### Reading a table of crystals of space group Cmmm: density of states near the Fermi level and maximum atomic spin moment

For this exercise we take 6 crystals of space group Cmmm and tabulate their density of states near the Fermi level and maximum atomic spin moment. Every value was calculated with WC, using FLEUR. It should be borne in mind that the atomic positions and cell shapes come from a prior relaxation with PBEsol.

```json
[
  {"crystal": "MnCo2Ni5", "DOS within 0.2 eV of the Fermi level (states/eV per atom)": 1.18, "max. spin moment of an atom (μB)": 2.74},
  {"crystal": "MnCo2Pt5", "DOS within 0.2 eV of the Fermi level (states/eV per atom)": 1.03, "max. spin moment of an atom (μB)": 3.39},
  {"crystal": "MnFePdPt", "DOS within 0.2 eV of the Fermi level (states/eV per atom)": 0.99, "max. spin moment of an atom (μB)": 3.48},
  {"crystal": "MnCo2Pd5", "DOS within 0.2 eV of the Fermi level (states/eV per atom)": 0.94, "max. spin moment of an atom (μB)": 3.55},
  {"crystal": "MnFe2Ni2Pt3", "DOS within 0.2 eV of the Fermi level (states/eV per atom)": 0.93, "max. spin moment of an atom (μB)": 3.15},
  {"crystal": "TiTaO4", "DOS within 0.2 eV of the Fermi level (states/eV per atom)": 0.58, "max. spin moment of an atom (μB)": 0.26}
]
```

No clear tendency links the maximum atomic spin moments to the densities of states near the Fermi level of these crystals. The series MnCo2Ni5 2.74 μB, MnCo2Pd5 3.55 μB, MnCo2Pt5 3.39 μB shows no steady trend in the maximum atomic spin moment as one element is replaced by the next one down its group. If we group together the 3 crystals that contain platinum, their maximum atomic spin moments average 3.34 μB. The other crystals average 2.18 μB.